This table reports calculated band gaps for 10 crystals that contain sodium. The calculations used HSE03 in VASP 6.6.1. The calculations used structures previously relaxed with PBEsol. The mean atomic mass is not a result of the calculations but follows directly from the chemical formula.

| crystal | mean atomic mass (u) | band gap (eV) |
|---|---|---|
| Ba3Na3BiP2 (P-6) | 83.54 | 0.93 |
| KNa4AuSb2 (R-3m) | 71.44 | 0.75 |
| BaNaP (P-62m) | 63.76 | 1.31 |
| KNa4AgSb2 (R-3m) | 60.31 | 0.92 |
| KNa4LiSb2 (R-3m) | 47.69 | 0.74 |
| Na2TaNbO6 (R-3) | 41.58 | 3.44 |
| Na3InCo2O6 (C2/m) | 33.14 | 3.73 |
| Na4IBr3O12 (R3) | 32.53 | 5.39 |
| Na2LiSbO4 (P-6m2) | 29.83 | 0.00 |
| Na3P (P6_3/mmc) | 24.99 | 0.94 |

Na4IBr3O12 has the largest band gap in the table (5.39 eV), and Na2LiSbO4 the smallest band gap (0.00 eV). Within the present data, the mean atomic mass gives no clear indication of the band gap. For the 4 crystals that contain oxygen, the band gap averages 3.14 eV. The other crystals average 0.93 eV.